We now look at 8 crystals of space group Pmm2. Their Debye temperature, formation energy and longitudinal speed of sound, as given below, come from PET-OMat-S calculations carried out in UPET.

```
crystal      elastic Debye temperature (K)  formation energy (eV/atom)  longitudinal speed of sound (km/s)
MgGaB2C2                            600.09                        0.24                                 7.2
NbW3C2N2                            623.43                       −0.41                                 7.0
HfTiCuP3                            268.96                       −0.70                                 4.8
Fe8Co4Ni3Pd                         330.47                        0.00                                 4.9
Hf3W5N8                             504.56                       −0.71                                 6.1
Ti3NbSi4                            503.31                       −0.46                                 7.0
ZrTaSiGe                            277.48                       −0.36                                 4.7
Co4Ni3Cu5                           409.96                        0.08                                 5.5
```

If we compare the formation energy with the longitudinal speed of sound, no consistent pattern appears for these crystals.